Table of densities of states near the Fermi level for crystals that contain titanium

I ran optB88-vdW calculations in CP2K 2026.2 for 19 crystals that contain titanium and collected their densities of states near the Fermi level in the table below. I did not relax the structures in this step. They had been relaxed with PBE beforehand. The mean atomic mass in the table is not a calculated result. It follows directly from the chemical formula.

<table>
<tr><th>crystal</th><th>structure</th><th>DOS within 0.2 eV of the Fermi level (states/eV per atom)</th><th>mean atomic mass (u)</th></tr>
<tr><td>TiW</td><td>Cmmm</td><td>1.42</td><td>115.9</td></tr>
<tr><td>TiTa2W2</td><td>Cm</td><td>1.12</td><td>155.5</td></tr>
<tr><td>Ti3Mo4</td><td>C2/m</td><td>1.10</td><td>75.3</td></tr>
<tr><td>TiNbO4</td><td>Cmmm</td><td>0.61</td><td>34.1</td></tr>
<tr><td>Ti3NbN4</td><td>I4/mmm</td><td>0.45</td><td>36.6</td></tr>
<tr><td>Ti4NbN5</td><td>C2/m</td><td>0.44</td><td>35.4</td></tr>
<tr><td>TiPtSi2</td><td>Pmn2_1</td><td>0.43</td><td>74.8</td></tr>
<tr><td>Ti2Si3Ge</td><td>C2</td><td>0.38</td><td>42.1</td></tr>
<tr><td>TiGe2</td><td>Fddd</td><td>0.37</td><td>64.4</td></tr>
<tr><td>ZrTiSi4</td><td>F222</td><td>0.36</td><td>41.9</td></tr>
<tr><td>Hf2Ti2CN3</td><td>R-3m</td><td>0.35</td><td>63.3</td></tr>
<tr><td>Ti2CN</td><td>P4/mmm</td><td>0.33</td><td>30.4</td></tr>
<tr><td>ZrTi3Si4</td><td>Pm</td><td>0.32</td><td>43.4</td></tr>
<tr><td>TiSi</td><td>Pnma</td><td>0.32</td><td>38.0</td></tr>
<tr><td>ZrTiSi2</td><td>Pmc2_1</td><td>0.31</td><td>48.8</td></tr>
<tr><td>ZrTiSi2</td><td>Pmn2_1</td><td>0.30</td><td>48.8</td></tr>
<tr><td>HfTiSi2</td><td>P2_1/m</td><td>0.28</td><td>70.6</td></tr>
<tr><td>TiTaSi4</td><td>F222</td><td>0.26</td><td>56.9</td></tr>
<tr><td>TiNbSi4</td><td>F222</td><td>0.26</td><td>42.2</td></tr>
</table>

A close match in mean atomic mass does not mean a close match in density of states near the Fermi level. Ti3Mo4 (75.3 u) and TiPtSi2 (74.8 u) show this, with densities of states near the Fermi level of 1.10 states/eV per atom and 0.43 states/eV per atom. There is no consistent pattern linking mean atomic mass to density of states near the Fermi level among these entries. Averaged over the 10 crystals that contain silicon, the density of states near the Fermi level is 0.32 states/eV per atom, against 0.69 states/eV per atom for the rest.